**On the mean nearest-neighbour distance, maximum zone-centre phonon frequency without LO shift, bulk modulus and Young's modulus of crystals of space group Pm**

We consider here 10 crystals of space group Pm, whose mean nearest-neighbour distance, maximum zone-centre phonon frequency without LO shift, bulk modulus and Young's modulus were computed with PET-OMat-S+D3(BJ) in UPET and are listed in the table that follows.

```
crystal,mean nearest-neighbour distance (Å),"max. phonon at Γ, no LO shift (cm⁻¹)",bulk modulus (GPa),Young's modulus (GPa)
Sb4Te3Se3,2.7750,204,27.4,29.5
Sb4Te4SeS,2.8841,205,33.3,47.4
Mn2Cd4Te3Se3,2.6373,215,44.4,32.7
Zn3HgSe4,2.4751,227,57.9,58.2
Sc2BiSbTe6,2.9229,235,41.2,61.0
Zr2I3Br3,2.7699,239,15.1,23.0
Zn3Cd3Te4S2,2.5460,291,47.9,46.5
Mg3Cd3Te4S2,2.6318,360,42.3,35.0
MnCdCu4Si2Se8,2.3540,413,68.2,62.9
TaReS4,2.4054,415,64.7,106.7
```

The maximum zone-centre phonon frequency without LO shift is highest for TaReS4, with 415 cm⁻¹, and lowest for Sb4Te3Se3, with 204 cm⁻¹. The maximum zone-centre phonon frequency without LO shift and the mean nearest-neighbour distance broadly move in opposite directions: where the one is higher, the other is usually smaller. Compare Sc2BiSbTe6 with Sb4Te3Se3. With 235 cm⁻¹ against 204 cm⁻¹, Sc2BiSbTe6 has a higher maximum zone-centre phonon frequency without LO shift, yet its mean nearest-neighbour distance of 2.9229 Å is larger than the 2.7750 Å of Sb4Te3Se3.